## Calculated densities of states near the Fermi level for crystals that contain germanium

For 6 crystals that contain germanium I have put together the densities of states near the Fermi level below. None of these numbers are measured. They come from PBEsol calculations run in FLEUR. For the crystal structures, a relaxation with another method, PBE, was done first. The mean atomic mass is fixed by the formula, so it is not something the calculations produced.

| crystal | structure | DOS within 0.2 eV of the Fermi level (states/eV per atom) | mean atomic mass (u) |
|---|---|---|---|
| PdPt3Si2Ge2 | Pm | 0.26 | 111.64 |
| Ti3Co3Si2Ge | P-62m | 0.77 | 49.91 |
| CoPdSiGe | Pmn2_1 | 0.37 | 66.52 |
| SrZnPdGe2 | I-4m2 | 0.35 | 80.94 |
| NiPdGe | P4/nmm | 0.18 | 79.25 |
| ZrSiGe2 | Amm2 | 0.45 | 66.14 |

The density of states near the Fermi level ranges from 0.18 states/eV per atom for NiPdGe up to 0.77 states/eV per atom for Ti3Co3Si2Ge. There is a tendency for a higher density of states near the Fermi level to go with a lower mean atomic mass. It is a tendency, not a strict rule. The tendency does not hold for PdPt3Si2Ge2 and NiPdGe. Although PdPt3Si2Ge2 has a higher density of states near the Fermi level (0.26 states/eV per atom against 0.18 states/eV per atom), its mean atomic mass (111.64 u) is higher than that of NiPdGe (79.25 u).